### Density, degree of spin polarisation near the Fermi level and maximum atomic spin moment in crystals of two elements from calculations

For 6 crystals of two elements, the density, degree of spin polarisation near the Fermi level and maximum atomic spin moment were calculated with PBE. The calculations were done in GPAW 26.7.0. The table shows the results.

<table>
<tr><th>crystal</th><th>density (g/cm³)</th><th>degree of spin polarisation (%)</th><th>max. spin moment of an atom (μB)</th></tr>
<tr><td>GaRu3 (P6_3/mmc)</td><td>11.048</td><td>15.22</td><td>0.240</td></tr>
<tr><td>LaNi5 (P6/mmm)</td><td>8.318</td><td>36.64</td><td>0.379</td></tr>
<tr><td>AgRu (R-3m)</td><td>11.094</td><td>11.40</td><td>0.691</td></tr>
<tr><td>AlFe3 (Cu3Au type)</td><td>6.587</td><td>36.94</td><td>2.335</td></tr>
<tr><td>Fe2Co (Cmme)</td><td>8.185</td><td>29.51</td><td>2.526</td></tr>
<tr><td>Fe3Ni2 (R-3m)</td><td>8.134</td><td>69.71</td><td>2.712</td></tr>
</table>

The density ranges from 6.587 g/cm³ for AlFe3 to 11.094 g/cm³ for AgRu. The columns for density and degree of spin polarisation near the Fermi level show a trend. The degree of spin polarisation near the Fermi level mostly decreases as the density increases. Comparing LaNi5 and Fe2Co shows an exception. The density is higher for LaNi5 (8.318 g/cm³) than for Fe2Co (8.185 g/cm³). The degree of spin polarisation near the Fermi level, however, is higher for LaNi5 (36.64 %) than for Fe2Co (29.51 %). The mean density differs between two groups. It is 7.635 g/cm³ for the 3 crystals that contain iron. It is 10.153 g/cm³ for the others. The density of Fe2Co (8.185 g/cm³) is almost equal to that of Fe3Ni2 (8.134 g/cm³). Yet the degree of spin polarisation near the Fermi level differs clearly, with 29.51 % for Fe2Co and 69.71 % for Fe3Ni2.